Calculations with PBEsol in GPAW give the surface energy and work function listed below for 12 films that contain lutetium.

```
crystal           crystal structure    film  surface energy (J/m²)  work function (eV)
LuNi4As2(001)              P4_2/mnm   3.7 Å                   1.69               4.466
LuGa3(111)               Cu3Au type   7.2 Å                   1.18               4.179
LuN(001)                  rock salt  11.7 Å                   1.31               3.159
LuTiN2(110)                  P4/mmm   8.9 Å                   1.10               2.357
Lu3NiPt2Bi3(010)               Imm2   6.9 Å                   1.24               3.961
LuNiSb(110)            half-Heusler   8.7 Å                   1.53               3.692
LuYPCl(11-20)                   R3m   3.9 Å                   1.10               2.923
BaLu2Zr(11-20)                P-6m2   5.2 Å                   0.82               2.600
LuS(001)                  rock salt   5.3 Å                   0.62               2.750
LuMg(11-20)                 WC type   8.2 Å                   1.00               3.281
LuNiP(110)             half-Heusler   6.1 Å                   1.71               3.724
LuScPCl(11-20)                  R3m   3.8 Å                   1.10               3.129
```

The highest surface energy in the table belongs to LuNiP(110), at 1.71 J/m², and the lowest to LuS(001), at 0.62 J/m². As a general tendency, the work function is larger where the surface energy is higher. The tendency does not hold for every pair. For LuNiSb(110), the surface energy is higher than for LuGa3(111) (1.53 J/m² and 1.18 J/m²), but the work function is smaller (3.692 eV and 4.179 eV). For the 4 crystals that contain nickel, the surface energy averages 1.54 J/m². The other crystals average 1.03 J/m².